Here are 10 sulfur-doped crystals that contain phosphorus, and for each one we've got the maximum gap near the Fermi level and substitution energy, computed with PBEsol using Quantum ESPRESSO.

| crystal | crystal structure | defect | max. gap near the Fermi level (eV) | substitution energy (eV) |
|---|---|---|---|---|
| Al2AsP | R3m | S-doped, +1.5% biaxial strain in the (0001) plane, cell of 28 atoms | 1.29 | -0.06 |
| AlP | Imm2 | S-doped, −1% biaxial strain in the (110) plane, cell of 32 atoms | 1.27 | 0.09 |
| GaIn2P3 | I-4m2 | S-doped, cell of 30 atoms | 0.67 | 0.11 |
| Ga2AsP | R3m | S-doped, cell of 32 atoms | 0.57 | 0.17 |
| Ga5InAs3P3 | Pm | S-doped, cell of 24 atoms | 0.34 | 0.20 |
| Al6SbAsP4 | Cm | S-doped, cell of 36 atoms | 0.86 | 0.25 |
| Ga3As2P | Cm | S-doped, cell of 24 atoms | 0.43 | 0.27 |
| Al2GaIn2P5 | R3m | S-doped, cell of 30 atoms | 0.65 | 0.32 |
| B5As2P3 | Imm2 | S-doped, cell of 30 atoms | 0.83 | 1.66 |
| Li3PO4 | Pmn2_1 | S-doped, cell of 32 atoms | 4.78 | 3.83 |

The range of maximum gap near the Fermi level runs from 0.34 eV for S-doped Ga5InAs3P3 up to 4.78 eV for S-doped Li3PO4. As far as this table goes, substitution energy and maximum gap near the Fermi level look unrelated. If you split off the 5 crystals that contain gallium, their average maximum gap near the Fermi level is 0.53 eV, compared with 1.81 eV for the others. A note on the defects: they are neutral, and the energies assume atoms are exchanged with the pure elements.